Each row is one of 7 mercury vacancies. The columns give maximum gap near the Fermi level and outward shift of the neighbours. Every value was calculated with PBEsol, using the unnamed plane-wave code.

| crystal | crystal structure | defect | max. gap near the Fermi level (eV) | mean outward shift of neighbours (Å) |
|---|---|---|---|---|
| HgP4 | P2_1/c | Hg vacancy, cell of 39 atoms | 0.6 | -0.288 |
| Zn3Hg2S5 | R3m | Hg vacancy (site 1 of 2), cell of 29 atoms | 0.7 | -0.280 |
| Cd3HgTe2SeS | Cm | Hg vacancy, cell of 31 atoms | 0.3 | -0.261 |
| ZnHgSeS | P3m1 | Hg vacancy (next to 3 S and 1 Se), cell of 31 atoms | 0.4 | -0.241 |
| Zn3HgS4 | P-4m2 | Hg vacancy, +1.2% biaxial strain in the (001) plane, cell of 31 atoms | 1.4 | -0.180 |
| AgHgAsS3 | Cc | Hg vacancy, cell of 35 atoms | 1.1 | 0.059 |
| BaHgO2 | R-3m | Hg vacancy, cell of 27 atoms | 2.4 | 0.182 |

- At the top of the outward shift of the neighbours range is the Hg vacancy in BaHgO2, with 0.182 Å. At the bottom is the Hg vacancy in HgP4, with -0.288 Å.
- Sorting by outward shift of the neighbours roughly sorts by maximum gap near the Fermi level too. The crystals with a larger outward shift of the neighbours mostly show a larger maximum gap near the Fermi level.
- The Hg vacancy in Cd3HgTe2SeS and the Hg vacancy in HgP4 form an exception. The Hg vacancy in Cd3HgTe2SeS has a larger outward shift of the neighbours (-0.261 Å against -0.288 Å). Its maximum gap near the Fermi level is smaller all the same (0.3 eV against 0.6 eV).
- Another departure involves the Hg vacancy in ZnHgSeS and the Hg vacancy in Zn3Hg2S5. With -0.241 Å, the Hg vacancy in ZnHgSeS exceeds the -0.280 Å of the Hg vacancy in Zn3Hg2S5 in outward shift of the neighbours. The maximum gap near the Fermi level of the Hg vacancy in ZnHgSeS still does not follow. At 0.4 eV, it is smaller than the 0.7 eV of the Hg vacancy in Zn3Hg2S5.
- A mean outward shift of the neighbours of -0.234 Å holds for the 3 crystals that contain zinc. The remaining ones average -0.077 Å.